The table below lists the distance to the site's neighbours and change in volume per atom of 14 point defects in crystals that contain tin, all calculated with LDA in CP2K.

```
crystal,crystal structure,defect,mean distance to neighbours (Å),change in volume (%)
SnSeS,P3m1,"Bi-doped, −1.2% biaxial strain in the (0001) plane, cell of 27 atoms",2.9691,0.88
Ge2Sn3,Cm,25% Si,2.9352,-1.26
ZrSnS4,P2/m,"As-doped, cell of 24 atoms",2.7961,0.45
AgSnSe2,R-3m,14.3% Ti,2.5960,-1.16
Si2GeSn,P-4m2,"25% Pb, +2.4% biaxial strain in the (001) plane",2.5829,0.57
Si2Sn,P3m1,4.17% Al,2.5210,0.48
Si3Ge3Sn4,Imm2,12.5% As,2.4993,-1.21
ZnCdSn2As4,I-4,"Al-doped, cell of 40 atoms",2.4674,0.71
Si3Ge6SnPb2,P31m,"Ga-doped, cell of 36 atoms",2.3952,-2.10
CdAg2SnSe2S2,Fmm2,25% Zn,2.3924,-0.27
ZnSnSe2,R3m,14.3% Al,2.3554,0.33
SnO2,I4_1/amd,"Bi-doped, cell of 30 atoms",2.1759,3.12
Si5Sn,P3m1,"B-doped, cell of 24 atoms",2.0864,-3.98
Ge3Sn3N8,Pm,6.25% C,1.9912,1.33
```

We see no clear connection between the change in volume per atom and the distance to the site's neighbours among these crystals. The change in volume per atom is largest for Bi-doped SnO2 (3.12 %) and smallest for B-doped Si5Sn (−3.98 %).